The table below gives the mean nearest-neighbour distance, transverse speed of sound, linear thermal expansion coefficient at 300 K and heat capacity at 300 K of 7 crystals that contain barium, all calculated with PBEsol in VASP.

```
crystal        structure  mean nearest-neighbour distance (Å)  transverse speed of sound (km/s)  linear thermal expansion at 300 K (×10⁻⁶/K)  isobaric heat capacity at 300 K (J/(K·mol of atoms))
BaSr2Al3Si3H3         R3                                 2.12                               3.5                                           12                                                    19
Ba2ZnMoO6          Fm-3m                                 2.13                               3.1                                           11                                                    21
BaGaSiH             P3m1                                 2.12                               2.9                                           12                                                    19
BaSr3Br2N2            Pm                                 2.77                               2.3                                           17                                                    24
BaH2            fluorite                                 2.72                               2.2                                           11                                                    15
Ba3SrTe4           Pm-3m                                 3.44                               1.9                                           15                                                    25
Ba2PI               R-3m                                 3.28                               1.8                                           17                                                    25
```

As a tendency, a higher transverse speed of sound goes with a smaller mean nearest-neighbour distance. An exception is Ba2ZnMoO6: its transverse speed of sound is higher than that of BaGaSiH (3.1 km/s against 2.9 km/s), yet its mean nearest-neighbour distance is larger (2.13 Å against 2.12 Å).